**Computed surface energy and density of states near the Fermi level of films that contain titanium**

The table lists 8 films that contain titanium together with their surface energy and density of states near the Fermi level, calculated with PBE in CP2K 2026.2.

| crystal | crystal structure | film | surface energy (J/m²) | DOS within 0.2 eV of the Fermi level (states/eV per atom) |
|---|---|---|---|---|
| TiSi2(001) | Fddd | 8.6 Å | 1.95 | 0.763 |
| TiN(110) | rock salt | 7.5 Å | 2.71 | 0.517 |
| Ti2C(001) | Fd-3m | 8.6 Å | 1.93 | 0.616 |
| TiMoSi2(100) | Pmn2_1 | 4.0 Å | 1.94 | 0.864 |
| TiVW2N2(100) | Imm2 | 4.2 Å | 1.89 | 0.830 |
| ZrHfTiN3(010) | Imm2 | 9.0 Å | 1.41 | 0.472 |
| TiPtSi2(010) | Pmc2_1 | 19.9 Å | 1.55 | 0.564 |
| TiNbSi4(110) | F222 | 8.4 Å | 2.38 | 0.464 |

The highest surface energy in the table belongs to TiN(110), with 2.71 J/m², and the lowest to ZrHfTiN3(010), with 1.41 J/m². No systematic dependence of the surface energy on the density of states near the Fermi level can be discerned among the crystals listed.